The table below lists the calculated mean nearest-neighbour distance, elastic constant C33 and formation energy of 10 crystals that contain zinc. All values were obtained with PBE+D3(BJ) in SIESTA.

\begin{tabular}{lrrrr}
\hline
crystal & structure & mean nearest-neighbour distance (Å) & C33 (GPa) & formation energy (eV/atom) \\
\hline
MgZn3Te2S2 & P3m1 & 2.49 & 90.8 & -0.6746 \\
Ba3ZnP2S & P4/mmm & 2.74 & 95.8 & -1.2941 \\
ZnSiN2 & R-3m & 1.99 & 534.5 & -0.7268 \\
ZnCdHgSe3 & P3m1 & 2.58 & 89.8 & -0.4288 \\
ZnSe & wurtzite & 2.47 & 116.2 & -0.5803 \\
ZnHgS2 & P3m1 & 2.40 & 122.7 & -0.5764 \\
MgZnCdHgTe4 & I-4 & 2.72 & 47.9 & -0.3581 \\
MgZnCd2Te4 & I-4 & 2.72 & 46.0 & -0.3983 \\
MgZnHg2Te4 & I-4 & 2.73 & 50.4 & -0.3190 \\
MgZnO2 & I-42d & 1.96 & 165.6 & -2.0559 \\
\hline
\end{tabular}

The elastic constant C33 ranges from 46.0 GPa for MgZnCd2Te4 up to 534.5 GPa for ZnSiN2. Crystals with a higher elastic constant C33 tend to have a lower formation energy. Compare ZnHgS2 with MgZn3Te2S2. The elastic constant C33 is higher for ZnHgS2 (122.7 GPa against 90.8 GPa), but the formation energy of ZnHgS2 is higher (−0.5764 eV/atom against −0.6746 eV/atom). For the 4 crystals that contain tellurium, the mean elastic constant C33 comes to 58.8 GPa, against 187.4 GPa for all others.